**Densities of states at the Fermi level, crystals of three elements**

Calculated densities of states at the Fermi level of 12 crystals of three elements. Method PBE, program Elk. Prior structure relaxation: PBEsol. The mean atomic mass is not calculated but taken from the formula.

| crystal | mean atomic mass (u) | DOS at the Fermi level (states/eV per atom) |
|---|---|---|
| Ta2NbN3 (P-62m) | 82.8 | 0.121 |
| LiWO2 (R-3m) | 55.7 | 0.207 |
| LiMoO2 (R-3m) | 33.7 | 0.236 |
| AlInC (half-Heusler) | 51.3 | 0.280 |
| WMoC2 (P3m1) | 76.0 | 0.286 |
| AlGaC (half-Heusler) | 36.2 | 0.300 |
| YAl2Si2 (P-3m1) | 39.8 | 0.322 |
| TiAlW (P-6m2) | 86.2 | 0.448 |
| V2CO (R-3m) | 32.5 | 0.512 |
| VWC2 (P-6m2) | 64.7 | 0.512 |
| ZnAlC (half-Heusler) | 34.8 | 0.543 |
| HfNbNi2 (P4/mmm) | 97.2 | 1.045 |

Density of states at the Fermi level ranges from 0.121 states/eV per atom for Ta2NbN3 to 1.045 states/eV per atom for HfNbNi2. Mean atomic mass and density of states at the Fermi level show no clear relation in this table.